# Calculated net spin moment per atom and maximum zone-centre phonon frequency without LO shift of crystals of three elements

Below are the net spin moment per atom and maximum zone-centre phonon frequency without LO shift of 11 crystals of three elements. All values come from PBE calculations run in the unnamed code.

| crystal | net moment per atom (μB) | max. phonon at Γ, no LO shift (cm⁻¹) |
|---|---|---|
| TaVO4 (P-4m2) | 0.33 | 680.1 |
| TiNbO4 (P-42_1m) | 0.09 | 631.1 |
| YCrO3 (Pnma) | 0.60 | 625.2 |
| LaGd3O6 (Pm) | 2.10 | 535.6 |
| MgCo2O3 (P3m1) | 0.99 | 530.3 |
| VWS4 (Cmmm) | 0.08 | 438.5 |
| Cu2SnF6 (P-31m) | 0.02 | 363.0 |
| YTiSi (P4/nmm) | 0.04 | 291.7 |
| Co2CuAg (P4mm) | 0.80 | 255.0 |
| InFe2Co (P4/mmm) | 1.56 | 249.7 |
| Ni2AgAu (C2/m) | 0.21 | 229.0 |

For this set of crystals, knowing the maximum zone-centre phonon frequency without LO shift tells us little about the net spin moment per atom. For LaGd3O6 the maximum zone-centre phonon frequency without LO shift is 535.6 cm⁻¹ and for MgCo2O3 it is 530.3 cm⁻¹, which is nearly the same. The net spin moments per atom differ clearly, though, at 2.10 μB and 0.99 μB.